This table reports the outward shift of the neighbours and density of states near the Fermi level of 12 point defects in crystals that contain silicon, calculated with PBE using GPAW.

```
crystal	crystal structure	defect	mean outward shift of neighbours (Å)	DOS within 0.4 eV of the Fermi level (states/eV per atom)
Si4Ge2SnC3	P3m1	Si vacancy (site 3 of 4), cell of 29 atoms	0.64	0.24
Si4GeC3	P-43m	Si-on-C antisite, cell of 64 atoms	0.33	0.12
Si6GeC5	Cm	Ge-on-C antisite (site 2 of 5), cell of 24 atoms	0.28	0.08
CoSi2	fluorite	Si-on-Co antisite, cell of 24 atoms	0.14	0.26
NiSi2	fluorite	Si-on-Ni antisite, cell of 24 atoms	0.08	0.29
TiSi	Cmmm	Si-on-Ti antisite, cell of 32 atoms	-0.01	0.62
TiTaSi4	P2_1/m	Si vacancy (site 4 of 4), cell of 23 atoms	-0.03	0.33
WMoSi3Ge	P2_1/m	Si vacancy (next to 2 Ge, 2 Mo, 3 Si and 3 W), cell of 23 atoms	-0.03	0.38
TiCoSi2Ge2	R3m	Co-on-Ti antisite, cell of 24 atoms	-0.04	0.48
W3MoSi8	Pmmm	W vacancy (site 2 of 2), cell of 23 atoms	-0.06	0.16
Si2Ge3Sn	P3m1	Si-on-Sn antisite, cell of 24 atoms	-0.16	0.07
Si4GeSnC4	P3m1	C-on-Si antisite (site 2 of 4), cell of 30 atoms	-0.26	0.16
```

With 0.62 states/eV per atom, the Si-on-Ti antisite in TiSi shows the highest density of states near the Fermi level in the table, while the lowest density of states near the Fermi level, 0.07 states/eV per atom, belongs to the Si-on-Sn antisite in Si2Ge3Sn. No clear relation between the density of states near the Fermi level and the outward shift of the neighbours is apparent in this table. The 3 crystals that contain titanium have a mean density of states near the Fermi level of 0.48 states/eV per atom, compared with 0.20 states/eV per atom for the rest.